## Results for crystals of three elements: formation energy and mean nearest-neighbour distance

Below are 16 crystals of three elements with their formation energy and mean nearest-neighbour distance. The values come from calculations with PBEsol, run in VASP 6.6.1. The mean atomic mass is not a calculated result. It follows from the formula.

| crystal | structure | formation energy (eV/atom) | mean atomic mass (u) | mean nearest-neighbour distance (Å) |
|---|---|---|---|---|
| Hf3NbO8 | P2/m | -3.35 | 63.0 | 2.05 |
| CoCuAg2 | P4mm | 0.23 | 84.6 | 2.58 |
| HfTi6N7 | I4/mmm | -1.94 | 40.3 | 2.09 |
| InSbO2 | R-3m | -0.82 | 67.1 | 2.45 |
| ZrHfN2 | C2 | -1.98 | 74.4 | 2.24 |
| MgNbO3 | cubic perovskite | -2.28 | 33.0 | 2.14 |
| ScAl3N4 | Pm | -1.52 | 22.7 | 1.91 |
| NaLi2F3 | P2_1/m | -2.85 | 15.6 | 2.02 |
| Nb3Ga2W3 | R32 | -0.09 | 121.2 | 2.59 |
| CuBiTe2 | P-4m2 | 0.01 | 131.9 | 2.68 |
| AlInS3 | R3c | -0.81 | 47.6 | 2.42 |
| HfTiO4 | P-4m2 | -3.30 | 48.4 | 1.98 |
| Sc2CuS4 | I4/mmm | -1.01 | 40.2 | 2.32 |
| In2Co3Ni | Amm2 | 0.14 | 77.5 | 2.52 |
| InCuAg2 | I4/mmm | 0.01 | 98.5 | 2.83 |
| Si7SnC8 | R3m | -0.07 | 25.7 | 1.89 |

In general, the higher the mean atomic mass, the larger the mean nearest-neighbour distance. An exception is Hf3NbO8. It has a higher mean atomic mass than Sc2CuS4 (63.0 u and 40.2 u), yet a smaller mean nearest-neighbour distance (2.05 Å and 2.32 Å). The mean nearest-neighbour distance is largest for InCuAg2 (2.83 Å) and smallest for Si7SnC8 (1.89 Å).